### Shear modulus and density of states near the Fermi level in a set of crystals of space group Pmmn

The table below lists the shear modulus and density of states near the Fermi level of 8 crystals of space group Pmmn, all calculated with PBEsol in VASP 6.6.1.

<table>
<tr><th>crystal</th><th>shear modulus (GPa)</th><th>DOS within 0.2 eV of the Fermi level (states/eV per atom)</th></tr>
<tr><td>CuIr</td><td>93.30</td><td>1.0</td></tr>
<tr><td>Ru3Sb</td><td>77.16</td><td>1.0</td></tr>
<tr><td>CoCu</td><td>79.50</td><td>0.9</td></tr>
<tr><td>RuC2</td><td>96.90</td><td>0.5</td></tr>
<tr><td>CuAg</td><td>35.01</td><td>0.3</td></tr>
<tr><td>AlCu</td><td>50.47</td><td>0.3</td></tr>
<tr><td>PdSi</td><td>53.51</td><td>0.2</td></tr>
<tr><td>AlAg</td><td>41.85</td><td>0.2</td></tr>
</table>

The shear modulus ranges from 35.01 GPa for CuAg up to 96.90 GPa for RuC2. Crystals with a higher density of states near the Fermi level mostly also have a higher shear modulus.

Ru3Sb and RuC2 depart from this pattern. The density of states near the Fermi level is higher for Ru3Sb (1.0 states/eV per atom) than for RuC2 (0.5 states/eV per atom), yet the shear modulus of Ru3Sb, at 77.16 GPa, is lower than the 96.90 GPa found for RuC2. CuAg compared with PdSi does not follow the tendency either. With 0.3 states/eV per atom against 0.2 states/eV per atom, CuAg has the higher density of states near the Fermi level, yet CuAg has a shear modulus of 35.01 GPa, which is lower than the 53.51 GPa we got for PdSi.